**Density and mean nearest-neighbour distance for a set of crystals that contain sulfur**

We ran SevenNet-0 calculations in SevenNet 0.13.0 for 16 crystals that contain sulfur and report their density and mean nearest-neighbour distance in the following table. The mean atomic mass is listed for reference and follows from the formula, not from any calculation.

```
crystal        structure  density (g/cm³)  mean atomic mass (u)  mean nearest-neighbour distance (Å)
Hf2S            P6_3/mmc             11.0                129.68                                2.654
Hg4SeS3            P-43m              7.2                122.19                                2.621
TlBiS2              R-3m              7.1                119.37                                2.956
MoSO        half-Heusler              6.0                 48.00                                2.351
NiCuSe2S2           P2/m              5.4                 57.38                                2.283
Sn2SeS              Pmm2              5.4                 87.11                                2.785
Cd8Te4Se3S          P3m1              5.3                104.92                                2.700
InCuSeS              P-4              5.1                 72.35                                2.409
BaAg2SnS4           I222              4.8                 75.00                                2.559
Zn2SO              P-4m2              4.7                 44.70                                2.122
BeCd3SeS3            R3m              4.6                 65.17                                2.327
LuVS4           I4_1/amd              4.1                 59.03                                2.251
Al4InCuS8            R3m              3.4                 38.77                                2.346
TiS2            I4_1/amd              3.1                 37.33                                2.378
NaLi2AgS2          P-4m2              3.0                 34.81                                2.646
Be4SO3              Imma              2.7                 14.51                                1.695
```

In most cases, the crystal with the higher mean atomic mass also has the larger mean nearest-neighbour distance. Compare BeCd3SeS3 and NaLi2AgS2: BeCd3SeS3 has a higher mean atomic mass, 65.17 u against 34.81 u, and still its mean nearest-neighbour distance of 2.327 Å is smaller than the 2.646 Å of NaLi2AgS2. Of all entries, TlBiS2 has the largest mean nearest-neighbour distance (2.956 Å), while Be4SO3 has the smallest (1.695 Å). Keep in mind that a calculation like this cannot tell whether each of these crystals can be made, and some are known only on paper.